# A table of lattice parameter a, Poisson's ratio and elastic constant C12 for crystals of space group Pm-3

This table covers 10 crystals of space group Pm-3. For each, it gives the lattice parameter a, Poisson's ratio and elastic constant C12, calculated with SevenNet-l3i5 in SevenNet 0.13.0.

```
crystal	a (Å)	Poisson's ratio	C12 (GPa)
Mn6AlSi	4.494	0.27	66.0
Mn6AlIn	4.643	0.31	66.5
Ti6InSn	5.243	0.40	84.9
Ta6AlSi	5.159	0.33	111.2
Ta6InSn	5.334	0.39	122.1
Ta6HgSn	5.323	0.41	133.2
InW6Sn	5.147	0.37	140.9
Ta6FeNi	5.121	0.36	146.7
AlW6Si	5.007	0.36	179.9
AlInMo6	5.045	0.37	181.1
```

For Poisson's ratio, Ta6HgSn stands at the top with 0.41. Mn6AlSi stands at the bottom with 0.27. Lattice parameter a and Poisson's ratio mostly rise together. A larger lattice parameter a usually comes with a higher Poisson's ratio.

Compare Ta6AlSi with AlInMo6. The lattice parameter a of Ta6AlSi is larger, at 5.159 Å against 5.045 Å. But its Poisson's ratio is lower, at 0.33 against 0.37. For the 4 crystals that contain tin, the Poisson's ratio averages 0.39. The remaining crystals average 0.33.